The table below gives the outward shift of the neighbours, defect formation energy and maximum shift of a host atom of 8 vanadium vacancies, calculated with PBE in GPAW.

\begin{tabular}{lrrrrr}
\hline
crystal & crystal structure & defect & mean outward shift of neighbours (Å) & defect formation energy (eV) & max. shift of a host atom (Å) \\
\hline
TaNbV2O10 & Pm & V vacancy (4-fold site), cell of 27 atoms & 0.295 & 12.66 & 1.0 \\
TaV2 & cubic Laves & V vacancy, cell of 23 atoms & -0.146 & 2.56 & 0.2 \\
TaVC2 & P4/mmm & V vacancy, cell of 31 atoms & 0.043 & 3.91 & 0.1 \\
V3Al & Pm-3n & V vacancy, cell of 31 atoms & 0.039 & 2.05 & 0.1 \\
Ta2VC3 & P-3m1 & V vacancy, cell of 23 atoms & 0.042 & 4.21 & 0.1 \\
TiVC2 & R-3m & V vacancy, cell of 27 atoms & 0.051 & 6.23 & 0.1 \\
ZrVSi & P4/nmm & V vacancy, cell of 23 atoms & -0.018 & 2.90 & 0.0 \\
VGe3 & Pm-3n & V vacancy, cell of 31 atoms & 0.011 & 0.77 & 0.0 \\
\hline
\end{tabular}

Of the crystals in the table, the V vacancy in TaNbV2O10 has the largest outward shift of the neighbours, at 0.295 Å, and the V vacancy in TaV2 has the smallest outward shift of the neighbours, at −0.146 Å. The defect formation energy and the outward shift of the neighbours tend to rise together: crystals with a higher defect formation energy mostly show a larger outward shift of the neighbours. An exception can be seen in the V vacancy in TaV2, whose defect formation energy (2.56 eV) is higher than that of the V vacancy in VGe3 (0.77 eV), while its outward shift of the neighbours (−0.146 Å) is smaller than that of the V vacancy in VGe3 (0.011 Å). The tendency does not hold for the V vacancy in ZrVSi and the V vacancy in V3Al either. Of these two, the V vacancy in ZrVSi has the higher defect formation energy (2.90 eV versus 2.05 eV), and yet its outward shift of the neighbours of −0.018 Å is smaller than that of the V vacancy in V3Al, which is 0.039 Å. For clarity, the defects carry no charge, and the energies assume that atoms are exchanged with the pure elements.